Results on Poisson's ratio, transverse speed of sound and longitudinal speed of sound for crystals of space group P4mm

Listed here are 9 crystals of space group P4mm with their Poisson's ratio, transverse speed of sound and longitudinal speed of sound, each obtained from a MACE-MPA-0 calculation in MACE 0.3.16.

```
crystal     Poisson's ratio  transverse speed of sound (km/s)  longitudinal speed of sound (km/s)
SrTaRu2Si2           0.2961                               2.1                                 4.0
K2Ca2AsP             0.3109                               2.1                                 4.0
Ni2PdPt              0.3314                               2.5                                 4.9
Fe2Ni3Pt3            0.3109                               2.7                                 5.1
TiTaNbRu3            0.3568                               2.4                                 5.1
FeNi4Cu2Pt           0.3225                               2.7                                 5.2
MnNi9PdPt            0.2980                               3.0                                 5.5
Co3NiPtRu5           0.2899                               3.3                                 6.1
LaB5P                0.3265                               3.9                                 7.7
```

Where the longitudinal speed of sound is higher, the transverse speed of sound is usually higher too. Against this trend, TiTaNbRu3 has a higher longitudinal speed of sound than Ni2PdPt (5.1 km/s and 4.9 km/s), but its transverse speed of sound of 2.4 km/s is lower than the 2.5 km/s of Ni2PdPt.